Take 13 films with (010) faces. Their electron affinity and minimum direct gap, as listed below, were obtained from r2SCAN calculations in the unnamed plane-wave code.

```
crystal,crystal structure,film,electron affinity (eV),minimum direct gap (eV)
Cd2Ag3BiO6(010),C2/m,5.1 Å,4.7,0.4
ZnSnAsP(010),Cc,8.1 Å,4.4,1.2
InCdAgSe3(010),Cm,8.5 Å,4.3,1.5
AlGa2In2P5(010),Cm,7.9 Å,4.0,1.8
Lu2Se3(010),Immm,11.0 Å,3.9,2.0
Ga3AsN2(010),Cmc2_1,8.9 Å,3.9,1.6
Si3Sn(010),Fmm2,"4.8 Å, H-capped",3.8,2.1
ScAlIn2N4(010),Cm,8.5 Å,3.5,1.5
ZrO2(010),Pca2_1,15.2 Å,3.4,4.0
Na2In3AgS6(010),C2/m,11.3 Å,3.2,2.5
Sc2InN3(010),Immm,4.6 Å,2.3,2.0
Li2PdO2(010),Immm,3.8 Å,2.2,2.1
Y2Hf2O7(010),C2/m,9.4 Å,1.8,4.2
```

- In the table, Y2Hf2O7(010) has the largest minimum direct gap. That value is 4.2 eV. At the other end sits Cd2Ag3BiO6(010), with 0.4 eV.
- Put the minimum direct gap next to the electron affinity. Where the minimum direct gap is larger, the electron affinity is mostly smaller.
- Compare AlGa2In2P5(010) with ScAlIn2N4(010). The minimum direct gap is 1.8 eV for AlGa2In2P5(010) and 1.5 eV for ScAlIn2N4(010). The electron affinity is 4.0 eV for AlGa2In2P5(010) and 3.5 eV for ScAlIn2N4(010). So here the trend breaks, since the electron affinity of AlGa2In2P5(010) is larger.